## Calculated interlayer binding energy and mean nearest-neighbour distance of sheets that contain antimony

Below are the interlayer binding energy and mean nearest-neighbour distance of 6 sheets that contain antimony, as calculated using PET-OMat-S+D3(BJ) in UPET 0.3.1.

```
crystal,form,binding energy of the two layers (J/m²),mean nearest-neighbour distance (Å)
Sb2Te2Se,"turned 180°, Se over Te",0.208,2.9468
InSbTeSe2,"parallel, Te over Se",0.241,2.8438
BiSbTeSe2,"turned 180°, Se over Te",0.350,2.9038
Sb2Se3,"turned 180°, Se over a deeper Se",0.356,2.8313
BiSbSe3,"turned 180°, Se over a deeper Se",0.359,2.8594
NbSbC2,"turned 180°, Sb over C",0.438,2.1044
```

Of the crystals listed, Sb2Te2Se has the largest mean nearest-neighbour distance (2.9468 Å) and NbSbC2 the smallest (2.1044 Å). A larger mean nearest-neighbour distance tends to go with a lower interlayer binding energy, although not in every case. BiSbTeSe2 and InSbTeSe2 are an exception: the mean nearest-neighbour distance of BiSbTeSe2 is larger (2.9038 Å against 2.8438 Å), but its interlayer binding energy of 0.350 J/m² is higher than that of InSbTeSe2 (0.241 J/m²). The mean nearest-neighbour distance hardly differs between InSbTeSe2 and BiSbSe3 (2.8438 Å, 2.8594 Å), whereas the interlayer binding energy does (0.241 J/m², 0.359 J/m²).